Computed ionisation energy and minimum direct gap of films with (100) faces

Listed are 11 films with (100) faces with their ionisation energy and minimum direct gap, all calculated with r2SCAN+rVV10 as implemented in the unnamed code.

```
crystal             crystal structure    film  ionisation energy (eV)  minimum direct gap (eV)
BeO(100)                     P4_2/mnm  11.5 Å                     7.2                    6.434
ZrO2(100)                      Pca2_1  13.3 Å                     7.6                    4.020
Na3LiAgBr2Cl3(100)               Imm2   7.9 Å                     5.8                    3.075
BiVO4(100)                     P4/nbm   5.6 Å                     7.8                    2.824
InHO2(100)                     Pmn2_1   6.7 Å                     6.9                    2.310
GaAg2BS4(100)                     I-4   5.5 Å                     5.6                    1.897
InTlS2(100)                    I4/mcm   3.9 Å                     5.9                    1.821
Bi2SO2(100)                      Pnnm   5.7 Å                     5.4                    1.725
Ga3As2P(100)                    I-4m2   6.0 Å                     5.3                    1.045
Ca4P2O(100)                    I4/mmm   9.0 Å                     3.1                    1.023
CuSbS2(100)                      Pnma  12.0 Å                     5.1                    0.582
```

The ionisation energies span 3.1 eV (Ca4P2O(100)) to 7.8 eV (BiVO4(100)). As a rule, though not strictly, minimum direct gaps and ionisation energies rise together in this table. Compare BeO(100) with BiVO4(100): the minimum direct gap is 6.434 eV against 2.824 eV, while the ionisation energy is 7.2 eV against 7.8 eV, so the ionisation energy of BeO(100) is lower despite its larger minimum direct gap.